The table lists 11 point defects in crystals that contain oxygen. For each, the density of states near the Fermi level and maximum atomic spin moment come from LDA calculations run in SIESTA 5.4.2. These values rest on structures relaxed with PBE.

| crystal | crystal structure | defect | DOS within 0.4 eV of the Fermi level (states/eV per atom) | max. spin moment of an atom (μB) |
|---|---|---|---|---|
| Ti3WO8 | Cmmm | Bi-doped, cell of 24 atoms | 0.422 | 0.30 |
| SrFeO2 | P4/mmm | 25% P | 0.690 | 2.45 |
| TaVRe2O8 | Cmmm | V-on-Re antisite, cell of 24 atoms | 0.437 | 0.87 |
| MoO2 | P4_2/mnm | Mo vacancy, cell of 23 atoms | 0.629 | 1.23 |
| V2In2S3O3 | C2 | 16.7% Cl | 0.479 | 1.91 |
| Na2IrO3 | C2/m | 25% Bi | 0.412 | 0.54 |
| Fe4O3F5 | Amm2 | O vacancy (site 3 of 3), cell of 23 atoms | 0.613 | 3.57 |
| BaSrRu2O6 | Amm2 | N-doped, cell of 30 atoms | 0.557 | 0.00 |
| GeFe2O4 | spinel | Ag-doped, cell of 28 atoms | 0.612 | 3.73 |
| InAg3O2 | R-3m | Ni-doped, cell of 24 atoms | 0.245 | 0.60 |
| Sr2MgReO6 | Fm-3m | S-doped, cell of 40 atoms | 0.365 | 0.00 |

In most cases, the crystal with the larger maximum atomic spin moment also has the higher density of states near the Fermi level. Not every pair follows the tendency. Ni-doped InAg3O2 has a larger maximum atomic spin moment than N-doped BaSrRu2O6 (0.60 μB against 0.00 μB), yet its density of states near the Fermi level of 0.245 states/eV per atom is lower than the 0.557 states/eV per atom of N-doped BaSrRu2O6. Ag-doped GeFe2O4 and SrFeO2 with 25% P do not fit the tendency either. With 3.73 μB, the maximum atomic spin moment of Ag-doped GeFe2O4 is larger than the 2.45 μB of SrFeO2 with 25% P, but the density of states near the Fermi level of Ag-doped GeFe2O4 is lower, at 0.612 states/eV per atom against 0.690 states/eV per atom. For the 3 crystals that contain iron, the maximum atomic spin moment averages 3.25 μB. The remaining crystals average 0.68 μB.